We look at 17 films that contain vanadium in this table. The columns hold the mean nearest-neighbour distance and work function. Every value was calculated with the unnamed code using r2SCAN.

| crystal | crystal structure | film | mean nearest-neighbour distance (Å) | work function (eV) |
|---|---|---|---|---|
| Ta6V7(10-11) | R-3m | 8.5 Å | 2.58 | 4.0 |
| VRh8(100) | I4/mmm | 8.0 Å | 2.57 | 4.4 |
| VIr3(111) | Cu3Au type | 8.8 Å | 2.54 | 5.4 |
| V8Au(110) | I4/mmm | 6.3 Å | 2.54 | 4.7 |
| V4Pd5(001) | – | 7 Å, Pd at the surface | 2.51 | 4.3 |
| V8Pt(101) | – | 11 Å, V at the surface | 2.47 | 3.8 |
| Ti2TaVSi4(010) | – | 10 Å, V at the surface | 2.46 | 4.2 |
| V6Mo(11-20) | R-3 | 5.6 Å | 2.45 | 4.2 |
| VSi2(11-20) | P6_222 | 5.3 Å | 2.45 | 4.4 |
| VNi2(100) | Immm | 3.7 Å | 2.35 | 4.5 |
| VCoSi(110) | half-Heusler | 7.7 Å | 2.25 | 4.4 |
| Ta2VC3(010) | Immm | 10.9 Å | 2.12 | 3.8 |
| Zr3VW2C6(11-20) | – | 9 Å, V at the surface | 2.12 | 3.4 |
| VMoC(100) | I-4m2 | 4.2 Å | 2.06 | 4.1 |
| HfVN2(11-20) | P-6m2 | 8.8 Å | 2.04 | 3.9 |
| HfVO4(010) | Cmmm | 9.9 Å | 1.93 | 5.1 |
| VCoB2(100) | I-4m2 | 5.9 Å | 1.93 | 4.6 |

In this set, VIr3(111) has the largest work function: 5.4 eV. Zr3VW2C6(11-20) lies at the other end, with 3.4 eV. Now compare mean nearest-neighbour distance and work function. In this table there is no clear relation between them.